The following table covers 10 crystals of space group I-4. It shows their calculated bulk modulus, Poisson's ratio, linear thermal expansion coefficient at 300 K and birefringence, obtained with PBEsol in VASP 6.6.1.

| crystal | bulk modulus (GPa) | Poisson's ratio | linear thermal expansion at 300 K (×10⁻⁶/K) | birefringence, extraordinary less ordinary index |
|---|---|---|---|---|
| AlPS4 | 24 | 0.226 | 12.19 | 0.04 |
| ZnAlGaSe4 | 42 | 0.248 | 8.01 | 0.03 |
| BAsO4 | 52 | 0.190 | 6.33 | 0.02 |
| Sr2WMoO8 | 72 | 0.301 | 12.09 | 0.01 |
| SiGeO4 | 26 | 0.158 | 5.93 | 0.01 |
| BNO4 | 121 | 0.183 | 5.76 | 0.00 |
| BaSrMo2O8 | 67 | 0.312 | 12.97 | 0.00 |
| Ba2WMoO8 | 63 | 0.325 | 12.20 | 0.00 |
| Al2CdS4 | 41 | 0.270 | 6.97 | -0.03 |
| WMoPb2O8 | 75 | 0.344 | 14.95 | -0.09 |

Of all the crystals here, WMoPb2O8 has the highest Poisson's ratio, with 0.344. The lowest Poisson's ratio is found for SiGeO4, with 0.158. Compare the columns for linear thermal expansion coefficient at 300 K and Poisson's ratio. Where the linear thermal expansion coefficient at 300 K is larger, the Poisson's ratio is mostly higher too. Not every pair fits. Compare AlPS4 (linear thermal expansion coefficient at 300 K 12.19 ×10⁻⁶/K, Poisson's ratio 0.226) with Al2CdS4 (linear thermal expansion coefficient at 300 K 6.97 ×10⁻⁶/K, Poisson's ratio 0.270). The linear thermal expansion coefficient at 300 K is larger for AlPS4, and yet the Poisson's ratio is lower. Of the crystals in the table, 4 contain molybdenum. These have a mean Poisson's ratio of 0.321. The other crystals have a mean of 0.212. Compare AlPS4 with Ba2WMoO8. With a linear thermal expansion coefficient at 300 K of 12.19 ×10⁻⁶/K and 12.20 ×10⁻⁶/K, the two are close. With a Poisson's ratio of 0.226 and 0.325, they are not.